### Films that contain lead, band gap, ionisation energy and electron affinity

I ran r2SCAN calculations in the unnamed plane-wave code for 10 films that contain lead, and the table collects their band gap, ionisation energy and electron affinity. Before these calculations, the structures had been relaxed with PBE.

| crystal | crystal structure | film | band gap (eV) | ionisation energy (eV) | electron affinity (eV) |
|---|---|---|---|---|---|
| YTaPb2O6(010) | Amm2 | 9.3 Å | 2.86 | 6.308 | 3.4 |
| Sn4PbTe4Se(110) | I4mm | 6.4 Å | 0.74 | 4.213 | 3.5 |
| SnPb4S5(100) | I4/mmm | 8.5 Å | 1.42 | 4.665 | 3.2 |
| Pb3Se2S(001) | Immm | 19.6 Å | 0.57 | 4.665 | 4.1 |
| BaAu2PbO4(010) | C2/m | 3.8 Å | 0.79 | 5.631 | 4.8 |
| Pb6Te2SeS3(100) | C2/m | 19.8 Å | 0.76 | 4.723 | 4.0 |
| CdPbTe2(10-10) | R-3m | 5.2 Å | 0.90 | 4.820 | 3.9 |
| Pb4SeS3(11-20) | R-3m | 10.7 Å | 0.43 | 4.581 | 4.2 |
| SiGe2Pb(010) | Cm | 4.2 Å | 0.49 | 4.809 | 4.3 |
| CdPbSeS(11-20) | R3m | 10.6 Å | 1.93 | 5.428 | 3.5 |

Of all entries, YTaPb2O6(010) has the highest ionisation energy, at 6.308 eV, and Sn4PbTe4Se(110) has the lowest, at 4.213 eV. I see a general tendency for a larger band gap to go with a higher ionisation energy. One case against the trend: for SnPb4S5(100) the band gap is 1.42 eV and the ionisation energy is 4.665 eV, for SiGe2Pb(010) the band gap is 0.49 eV and the ionisation energy is 4.809 eV. The larger band gap here comes with the lower ionisation energy. Of the entries, 3 contain tellurium. Their mean ionisation energy is 4.585 eV, while the other crystals come to 5.155 eV.